**Crystals of space group P4/mmm: effective hole mass, mean nearest-neighbour distance and formation energy**

Below are the effective hole mass, mean nearest-neighbour distance and formation energy of 11 crystals of space group P4/mmm. They were calculated, not measured. The method was PBE, and the program was Quantum ESPRESSO. The mean atomic mass is not a result of the calculations. It follows from the formula.

| crystal | hole mass (mₑ) | mean atomic mass (u) | mean nearest-neighbour distance (Å) | formation energy (eV/atom) |
|---|---|---|---|---|
| LiInF2 | 0.202 | 39.9 | 2.495 | −1.94 |
| CsPbI2Cl | 0.172 | 125.9 | 3.287 | −1.28 |
| CsPbIF2 | 0.298 | 101.0 | 2.888 | −1.93 |
| NaTlI2 | 0.659 | 120.3 | 3.589 | −0.98 |
| BaZrAl2O6 | 0.835 | 37.9 | 2.018 | −2.83 |
| Sr2HfSnO6 | 1.374 | 56.8 | 2.226 | −2.73 |
| BaHfAl2O6 | 2.027 | 46.6 | 2.009 | −2.81 |
| TaInSn2O6 | 0.681 | 62.9 | 2.163 | −1.67 |
| BaTiAl2O6 | 1.818 | 33.5 | 1.997 | −2.51 |
| Ca2ZrTiO6 | 1.505 | 31.5 | 2.141 | −3.09 |
| LaYSc2O6 | 0.721 | 41.4 | 2.178 | −3.20 |

- No crystal in the table exceeds the effective hole mass of BaHfAl2O6, which is 2.027 mₑ. None falls below that of CsPbI2Cl, which is 0.172 mₑ.
- The table shows a tendency. A larger mean nearest-neighbour distance usually comes with a smaller effective hole mass.
- Compare NaTlI2 with LiInF2. NaTlI2 has the larger mean nearest-neighbour distance of the two, 3.589 Å against 2.495 Å. Its effective hole mass is still larger, 0.659 mₑ against 0.202 mₑ. This pair is an exception.
- Sr2HfSnO6 and TaInSn2O6 likewise contradict the tendency. Of the two, Sr2HfSnO6 has the larger mean nearest-neighbour distance (2.226 Å versus 2.163 Å). The effective hole mass of Sr2HfSnO6 (1.374 mₑ) is still larger than that of TaInSn2O6 (0.681 mₑ).